This table covers 14 silver vacancies in crystals that contain silver. For each of them it gives the maximum shift of a host atom, defect formation energy and outward shift of the neighbours. The values come from MACE-MPA-0 calculations run in MACE.

```
crystal	crystal structure	defect	max. shift of a host atom (Å)	defect formation energy (eV)	mean outward shift of neighbours (Å)
KAgMo2C2	P-6m2	Ag vacancy, cell of 23 atoms	0.03	0.8	0.0
Ag	fcc	Ag vacancy, cell of 26 atoms	0.03	0.8	0.0
SrAg2	Imma	Ag vacancy, cell of 23 atoms	0.13	0.7	0.0
NaAg2	cubic Laves	Ag vacancy, cell of 23 atoms	0.03	0.7	0.0
AgInTe2	P-4m2	Ag vacancy, cell of 31 atoms	0.20	0.3	-0.2
Al4Ni2AgRu	P4/mmm	Ag vacancy, cell of 31 atoms	0.14	0.0	-0.1
Al2CuAg	P2/m	Ag vacancy, cell of 31 atoms	0.09	0.5	-0.1
ScAg	CsCl type	Ag vacancy, cell of 31 atoms	0.05	0.9	-0.1
LiAg2	CdI2 type	Ag vacancy, cell of 26 atoms	0.04	0.7	0.0
Ag2GeO3	Pmmn	Ag vacancy, cell of 23 atoms	0.13	0.8	0.1
MgAlAg2	Heusler	Ag vacancy, cell of 31 atoms	0.21	0.6	-0.1
AlAg6Sn	Pmm2	Ag vacancy (site 3 of 4), cell of 31 atoms	0.16	0.5	-0.1
Cu3AgBr4	P-42m	Ag vacancy, −2% biaxial strain in the (001) plane, cell of 31 atoms	0.16	-0.6	-0.2
MgZnAg6	P4/mmm	Ag vacancy (next to 8 Ag and 4 Zn), cell of 31 atoms	0.08	0.6	-0.1
```

Taken together, the 4 crystals that contain aluminium average 0.15 Å in maximum shift of a host atom. The remaining crystals average 0.09 Å. The table shows a tendency. A higher defect formation energy usually comes with a smaller maximum shift of a host atom. Compare the Ag vacancy in MgAlAg2 with the Ag vacancy in Al4Ni2AgRu. The Ag vacancy in MgAlAg2 has the higher defect formation energy of the two, 0.6 eV against 0.0 eV. Its maximum shift of a host atom is still larger, 0.21 Å against 0.14 Å. This pair is an exception.

Defect charge: neutral. Reference for exchanged atoms: the pure elements.